**Calculated minimum direct gap and effective electron mass for crystals that contain nitrogen**

The minimum direct gap and effective electron mass in the following table were computed in GPAW 26.7.0 with PBE+D3(BJ), for 16 crystals that contain nitrogen. Before these calculations, the structures had been relaxed with PBEsol. The mean atomic mass is given by the formula alone, so it is not a calculated result.

| crystal | mean atomic mass (u) | minimum direct gap (eV) | electron mass (mₑ) |
|---|---|---|---|
| Ge3Sn3N8 (R-3m) | 49 | 1.0 | 0.13 |
| InAlN2 (P3m1) | 42 | 1.0 | 0.15 |
| GaN (wurtzite) | 42 | 2.1 | 0.18 |
| AlGaInN3 (Cc) | 42 | 1.8 | 0.19 |
| Cd2SiGeN4 (P2_1) | 48 | 1.8 | 0.21 |
| MgSiN2 (R3m) | 20 | 1.6 | 0.28 |
| SiGeSn2N4 (Pmc2_1) | 49 | 1.3 | 0.28 |
| Mg2SiGeN4 (P2_1) | 26 | 3.6 | 0.30 |
| AlN (zinc blende) | 20 | 4.2 | 0.37 |
| Si3Ge3N8 (P-6) | 30 | 3.3 | 0.37 |
| SiGe5N8 (F-43m) | 36 | 2.0 | 0.37 |
| BN (zinc blende) | 12 | 8.9 | 0.38 |
| SiGe5N8 (R-3m) | 36 | 2.2 | 0.40 |
| AlNO4 (P3_221) | 17 | 5.7 | 0.56 |
| NaLi2AgH8N4 (C2) | 13 | 2.9 | 0.57 |
| Si2N2O (Cmc2_1) | 20 | 5.2 | 0.58 |

The effective electron mass ranges from 0.13 mₑ for Ge3Sn3N8 to 0.58 mₑ for Si2N2O. Crystals with a larger minimum direct gap mostly have a larger effective electron mass as well. This does not hold for GaN and MgSiN2. Although GaN has a larger minimum direct gap, 2.1 eV against 1.6 eV, its effective electron mass of 0.18 mₑ is smaller than the 0.28 mₑ of MgSiN2. Of Mg2SiGeN4 and SiGe5N8 (R-3m), Mg2SiGeN4 has the larger minimum direct gap, 3.6 eV to 2.2 eV, and still its effective electron mass (0.30 mₑ) is smaller than that of SiGe5N8 (R-3m) (0.40 mₑ). So this pair breaks the tendency too.